Mean nearest-neighbour distance and density in crystals of three elements

I calculated the mean nearest-neighbour distance and density of 16 crystals of three elements with vdW-DF in SIESTA 5.4.2, and the table below lists the results. The mean atomic mass is determined by the formula and is not a computed result.

```
crystal           mean atomic mass (u)  mean nearest-neighbour distance (Å)  density (g/cm³)
Mg4SiGe (P4/mmm)                 32.99                               2.7954              2.4
Al2AsP (Pmc2_1)                  39.96                               2.4375              2.9
Zr2N2O (I4/mmm)                  45.29                               2.0670              4.1
Ti4C3O (Cmmm)                    30.44                               2.1609              4.8
Ti2VN3 (I4/mmm)                  31.45                               2.0925              5.4
BaTiO3 (P4mm)                    46.64                               2.1075              5.5
Al2CuAg (Cm)                     56.34                               2.6934              5.7
Ta3NbO10 (Cm)                    56.84                               1.9538              6.6
Mn2Cr2C (P4/mmm)                 45.18                               2.0469              6.9
NbVN2 (Fdd2)                     42.97                               2.1417              7.0
LiTaO3 (R3c)                     47.18                               1.9596              7.0
HfSnO4 (Cmmm)                    60.20                               2.1154              7.6
ZrHfN2 (P4/mmm)                  74.43                               2.3093             10.0
HfTaC2 (P-4m2)                   95.87                               2.1299             10.4
CoPtO2 (R-3m)                    71.50                               1.9677             10.8
ZrTa3C4 (R-3m)                   85.26                               2.2696             11.9
```

The mean nearest-neighbour distance ranges from 1.9538 Å for Ta3NbO10 to 2.7954 Å for Mg4SiGe. The density and the mean nearest-neighbour distance appear unrelated here.